The volume per atom, band gap and density given here for 11 crystals that contain bromine were obtained by calculation, with PBEsol as the method and GPAW as the code.

| crystal | structure | volume per atom (Å³) | band gap (eV) | density (g/cm³) |
|---|---|---|---|---|
| Cs4IBr3 | Pm-3m | 49.317 | 4.074 | 3.780 |
| Cs2SeI3Br3 | R3m | 37.780 | 1.042 | 4.714 |
| Tl4Br3Cl | Pm-3m | 34.369 | 1.663 | 6.599 |
| BaPBr | Cc | 31.601 | 0.262 | 4.347 |
| SrPBr | I4mm | 30.239 | 0.000 | 3.633 |
| CsScBr2Cl | P4/mmm | 29.059 | 0.000 | 4.264 |
| MgHgPBr | R3m | 28.214 | 0.000 | 4.941 |
| Na6CdBr8 | Fm-3m | 27.543 | 3.341 | 3.575 |
| CsScBrCl2 | P4/mmm | 27.480 | 0.000 | 3.972 |
| K2Cu2Br3Cl3 | Cm | 24.804 | 0.000 | 3.691 |
| InSnBrO3 | Pmmm | 15.720 | 0.000 | 6.363 |

Comparing the columns shows that a larger volume per atom mostly accompanies a larger band gap, even if the pattern has exceptions. A counterexample appears with Na6CdBr8 and BaPBr: with 3.341 eV against 0.262 eV, Na6CdBr8 has the larger band gap, and still its volume per atom is smaller, at 27.543 Å³ compared with 31.601 Å³.

Averaged over the 4 crystals that contain caesium, the volume per atom is 35.909 Å³. For the rest of the table the mean is 27.499 Å³. Among all entries, Cs4IBr3 shows the largest volume per atom and InSnBrO3 the smallest volume per atom, with values of 49.317 Å³ and 15.720 Å³ respectively.

As is common for PBEsol, the calculated band gaps are typically smaller than measured band gaps. These calculations leave open whether all the crystals can be made, since some of them have so far existed only on paper.